# Results for crystals that contain gallium, effective electron mass and effective hole mass

For 13 crystals that contain gallium, the effective electron mass and effective hole mass were computed with PBE in VASP. The table shows them. The calculations do not establish that all of these crystals can be made. A few of them exist only on paper.

| crystal | electron mass (mₑ) | hole mass (mₑ) |
|---|---|---|
| Cs2Ga2Te3S (P1) | 0.66 | 1.248 |
| Ga4Tl4TeSe6S (Amm2) | 0.36 | 0.718 |
| YSc2GaN4 (R-3m) | 0.34 | 0.639 |
| Ga3BSb4N8 (Pm) | 0.72 | 0.761 |
| AlGaAsP (Pmm2) | 0.14 | 0.210 |
| AlGa2SbP2 (I-4m2) | 0.08 | 0.147 |
| Al5Ga3As7P (Cm) | 0.08 | 0.181 |
| Ga2CoO4 (spinel) | 0.34 | 3.303 |
| YGa2N3 (P-3m1) | 0.28 | 0.685 |
| GaIn5P6 (P3m1) | 0.05 | 0.123 |
| GaHgO2 (Cmmm) | 0.33 | 0.533 |
| Al2GaInN4 (P3m1) | 0.19 | 0.645 |
| Ga7As5P2 (R3m) | 0.03 | 0.080 |

The effective electron mass ranges from 0.03 mₑ for Ga7As5P2 to 0.72 mₑ for Ga3BSb4N8. There is a tendency for the effective hole mass to be larger in crystals whose effective electron mass is larger. YSc2GaN4 and YGa2N3 go against this. The effective electron mass of YSc2GaN4 is larger (0.34 mₑ against 0.28 mₑ), but its effective hole mass is smaller (0.639 mₑ against 0.685 mₑ). The 5 crystals that contain phosphorus have a mean effective electron mass of 0.08 mₑ. For the others the mean is 0.40 mₑ.